Below are 12 crystals of space group Pnma that contain silicon with their volume per atom and density, calculated with SevenNet-l3i5 using SevenNet. The mean atomic mass is set by the formula alone, not by the calculations.

| crystal | mean atomic mass (u) | volume per atom (Å³) | density (g/cm³) |
|---|---|---|---|
| Mg2SiO4 | 20.1 | 10.7 | 3.12 |
| Ni2Si | 48.5 | 11.0 | 7.33 |
| TiNiSi | 44.9 | 13.2 | 5.64 |
| Ru2Si | 76.7 | 13.3 | 9.57 |
| RuSi | 64.6 | 13.9 | 7.74 |
| IrSi | 110.2 | 14.3 | 12.77 |
| TiSi | 38.0 | 14.9 | 4.23 |
| PtSi | 111.6 | 15.4 | 12.04 |
| HfPtSi | 133.9 | 16.3 | 13.65 |
| DyCoSi | 83.2 | 16.6 | 8.31 |
| CeSi | 84.1 | 23.2 | 6.03 |
| Sr2Si | 67.8 | 33.8 | 3.33 |

On the whole, the mean atomic mass and the density rise together, though not in every case. The tendency does not hold for CeSi and Ru2Si. With 84.1 u, CeSi has a higher mean atomic mass than Ru2Si (76.7 u), while its density, 6.03 g/cm³, is lower than that of Ru2Si (9.57 g/cm³). CeSi is the less dense of the two although its atoms are heavier. The reason is that they take up more room, 23.2 Å³ per atom against 13.3 Å³ for Ru2Si. Sr2Si and Ni2Si break the pattern too. With 67.8 u, Sr2Si has the higher mean atomic mass of the two, while Ni2Si has 48.5 u. Even so, Sr2Si has the lower density: 3.33 g/cm³, compared with 7.33 g/cm³ for Ni2Si. The volume per atom explains it. For Sr2Si it is 33.8 Å³, for Ni2Si only 11.0 Å³, so Sr2Si ends up less dense despite its heavier atoms. The density is highest for HfPtSi (13.65 g/cm³) and lowest for Mg2SiO4 (3.12 g/cm³).